**Mean nearest-neighbour distance, minimum direct gap, electron affinity and ionisation energy for a set of films with (100) faces that contain oxygen**

We calculated the mean nearest-neighbour distance, minimum direct gap, electron affinity and ionisation energy of 12 films with (100) faces that contain oxygen with PBEsol, using the unnamed code. The results are given in the table.

```
crystal          crystal structure                     film  mean nearest-neighbour distance (Å)  minimum direct gap (eV)  electron affinity (eV)  ionisation energy (eV)
Y2O3(100)                        –   11 Å, O at the surface                               2.2105                     3.60                    1.63                   5.198
LaBiTeO2(100)                 I4mm                    4.0 Å                               2.3427                     1.58                    2.93                   4.519
LaTaO4(100)                  I-4m2                    6.0 Å                               1.9919                     2.22                    3.43                   5.335
Sr2SeO3(100)                     –  10 Å, Se at the surface                               1.9537                     1.38                    3.66                   5.043
Ca2PtO4(100)                  Pbam                   11.4 Å                               2.0864                     0.61                    3.69                   4.164
Ga2O3(100)                    Pbcn                    7.4 Å                               1.8938                     2.53                    4.13                   6.608
Li3SbO4(100)                I4/mmm                    6.2 Å                               1.9829                     1.58                    4.16                   5.710
TiWO5(100)                  Pmn2_1                    3.8 Å                               1.7780                     2.65                    4.25                   6.891
ZnO(100)                         –  11 Å, Zn at the surface                               1.8993                     0.97                    4.72                   5.686
LaTaSiGeO8(100)              I-4m2                    3.5 Å                               1.7739                     2.00                    4.75                   6.746
SiGeO4(100)                 Pmn2_1                    5.6 Å                               1.7156                     2.90                    5.15                   8.015
TiO2(100)                   P2_1/c                   14.1 Å                               1.8811                     2.28                    5.33                   7.604
```

The electron affinity is largest for TiO2(100) and smallest for Y2O3(100). Crystals with a larger mean nearest-neighbour distance mostly have a smaller electron affinity. TiO2(100) and LaTaSiGeO8(100) go against this tendency. The mean nearest-neighbour distance of TiO2(100) is larger (1.8811 Å against 1.7739 Å), yet its electron affinity is larger (5.33 eV against 4.75 eV).